**Density of states near the Fermi level and change in volume per atom across point defects in crystals that contain tantalum**

Here are the density of states near the Fermi level and change in volume per atom of 12 point defects in crystals that contain tantalum, as obtained from PBEsol calculations with the unnamed plane-wave code.

<table>
<tr><th>crystal</th><th>crystal structure</th><th>defect</th><th>DOS within 0.4 eV of the Fermi level (states/eV per atom)</th><th>change in volume (%)</th></tr>
<tr><td>Ta2W2Si7Ge</td><td>Cm</td><td>As-doped, cell of 48 atoms</td><td>0.24</td><td>-0.010</td></tr>
<tr><td>TaNbP2</td><td>Cm</td><td>Hf-doped, cell of 36 atoms</td><td>0.24</td><td>0.651</td></tr>
<tr><td>TaNb3C4</td><td>Pmm2</td><td>Ti-doped, cell of 32 atoms</td><td>0.24</td><td>-0.506</td></tr>
<tr><td>Ta2W3Si8Ge2</td><td>Fmm2</td><td>25% Bi</td><td>0.26</td><td>2.593</td></tr>
<tr><td>Hf5TaCN5</td><td>P3m1</td><td>P-doped, cell of 48 atoms</td><td>0.29</td><td>1.742</td></tr>
<tr><td>TiTaCN</td><td>R3m</td><td>B-doped, cell of 28 atoms</td><td>0.32</td><td>0.617</td></tr>
<tr><td>Ta2NbC3</td><td>P-3m1</td><td>Ti-doped, cell of 24 atoms</td><td>0.32</td><td>-0.771</td></tr>
<tr><td>Ta2Nb2C3</td><td>R3m</td><td>V-doped, cell of 28 atoms</td><td>0.38</td><td>-1.029</td></tr>
<tr><td>TaAl5Rh4</td><td>P4/mmm</td><td>Co-doped, cell of 40 atoms</td><td>0.39</td><td>-0.299</td></tr>
<tr><td>TiTaSi4</td><td>Amm2</td><td>25% Ge</td><td>0.43</td><td>3.089</td></tr>
<tr><td>TiTaSi2</td><td>P-6m2</td><td>Hf-doped, cell of 36 atoms</td><td>0.50</td><td>0.615</td></tr>
<tr><td>TaMo</td><td>Cmmm</td><td>Nb-doped, cell of 32 atoms</td><td>0.70</td><td>-0.026</td></tr>
</table>

Sorting by change in volume per atom does not put the density of states near the Fermi level in any recognizable order.